## Elastic constant C11, maximum zone-centre phonon frequency without LO shift and transverse speed of sound of crystals of space group P4/mmm

The table below lists elastic constant C11, maximum zone-centre phonon frequency without LO shift and transverse speed of sound for 13 crystals of space group P4/mmm. All values were calculated with SevenNet-l3i5 in SevenNet.

```
crystal    C11 (GPa)  max. phonon at Γ, no LO shift (cm⁻¹)  transverse speed of sound (km/s)
Ca3ZnO4        195.1                                561.83                               4.2
Sr2TaFeO6      313.0                                725.52                               3.7
RbNb4O5F       377.9                                559.98                               3.5
BaCaNb2O6      323.8                                623.32                               3.4
TaPbNO2        373.1                                540.93                               3.1
FeCoNi6        270.1                                289.22                               3.1
Mn6GeSn        188.6                                269.42                               2.7
NaYPb2O6       202.0                                598.15                               2.5
Sr6SiGeO2       73.8                                290.49                               2.4
NbCo2Rh        292.1                                226.15                               2.4
Ba3CdP2O        45.6                                288.89                               1.7
HfVNi2         189.3                                312.50                               1.6
Cu6SnSb        154.2                                184.13                               1.5
```

Crystals with a higher transverse speed of sound mostly have a higher maximum zone-centre phonon frequency without LO shift as well. It is a tendency, not a strict rule. Compare Mn6GeSn with HfVNi2. Mn6GeSn has the higher transverse speed of sound of the two, 2.7 km/s against 1.6 km/s. Its maximum zone-centre phonon frequency without LO shift is still lower, 269.42 cm⁻¹ against 312.50 cm⁻¹. TaPbNO2 and NaYPb2O6 form a further exception. TaPbNO2 has 3.1 km/s for its transverse speed of sound and NaYPb2O6 has 2.5 km/s, so the transverse speed of sound of TaPbNO2 is higher. Even so, TaPbNO2 has a maximum zone-centre phonon frequency without LO shift of 540.93 cm⁻¹, which is lower than the 598.15 cm⁻¹ of NaYPb2O6. Sr2TaFeO6 has the highest maximum zone-centre phonon frequency without LO shift in the table, at 725.52 cm⁻¹. Cu6SnSb has the lowest, at 184.13 cm⁻¹.